Calculations with revPBE in PySCF gave the minimum direct gap and electron affinity of 7 films with (11-20) faces, which are collected in the table below. The structures used here had previously been relaxed with PBE.

| crystal | crystal structure | film | minimum direct gap (eV) | electron affinity (eV) |
|---|---|---|---|---|
| Al2GaSb2As(11-20) | P3m1 | 6.4 Å | 0.3 | 4.6 |
| B2SbP(11-20) | P3m1 | 3.5 Å | 0.9 | 4.2 |
| B2PN(11-20) | R3m | 5.8 Å | 1.2 | 4.1 |
| HgZnTe2(11-20) | R3m | 6.8 Å | 1.3 | 3.8 |
| AlInAsP(11-20) | P3m1 | 10.3 Å | 1.4 | 3.8 |
| Cd3SeS2(11-20) | P3m1 | 6.4 Å | 1.8 | 3.9 |
| GaInAsN(11-20) | P3m1 | 3.8 Å | 1.8 | 3.5 |

The minimum direct gap and the electron affinity generally moved in opposite directions: a larger minimum direct gap mostly went with a smaller electron affinity. Compared with HgZnTe2(11-20), Cd3SeS2(11-20) had a larger minimum direct gap, 1.8 eV against 1.3 eV, and yet a larger electron affinity, 3.9 eV against 3.8 eV, contrary to the tendency.